# Ionisation energy, minimum direct gap and electron affinity of films with (11-20) faces

The following table contains calculated values: the ionisation energy, minimum direct gap and electron affinity of 13 films with (11-20) faces, obtained with HSE06 in VASP. The calculations use structures that had previously been relaxed with PBEsol.

```
crystal,crystal structure,film,ionisation energy (eV),minimum direct gap (eV),electron affinity (eV)
HgSe(11-20),wurtzite,8.7 Å,5.944,1.467,4.48
Al2AsP(11-20),R3m,17.7 Å,5.929,2.128,4.28
AlGa2As3(11-20),P3m1,10.1 Å,5.509,1.779,4.14
ZnCdHgSe3(11-20),P3m1,8.4 Å,6.147,2.051,4.10
LiNbS2(11-20),P6_3/mmc,8.3 Å,4.416,0.681,3.77
In3As2P(11-20),P3m1,8.5 Å,5.418,1.682,3.74
Hg3Te2Se(11-20),P3m1,4.5 Å,5.531,1.924,3.61
Al4AsP3(11-20),R3m,3.9 Å,6.424,3.012,3.51
ScAgS2(11-20),R3m,3.7 Å,6.434,3.156,3.38
MgCdTe2(11-20),R3m,9.2 Å,6.085,2.746,3.34
MgCdSe2(11-20),R3m,4.3 Å,6.685,3.380,3.31
Pb2SeS(11-20),P3m1,10.1 Å,4.756,2.035,2.72
AlBN2(11-20),P3m1,7.1 Å,5.754,3.623,2.13
```

- A tendency can be seen in the table: a larger electron affinity mostly comes with a smaller minimum direct gap.
- Al2AsP(11-20) and In3As2P(11-20) form an exception: with electron affinity values of 4.28 eV and 3.74 eV, the minimum direct gap of Al2AsP(11-20) (2.128 eV) is larger than that of In3As2P(11-20) (1.682 eV).
- For the 3 crystals that contain mercury, the electron affinity averages 4.06 eV, against 3.43 eV for the other crystals.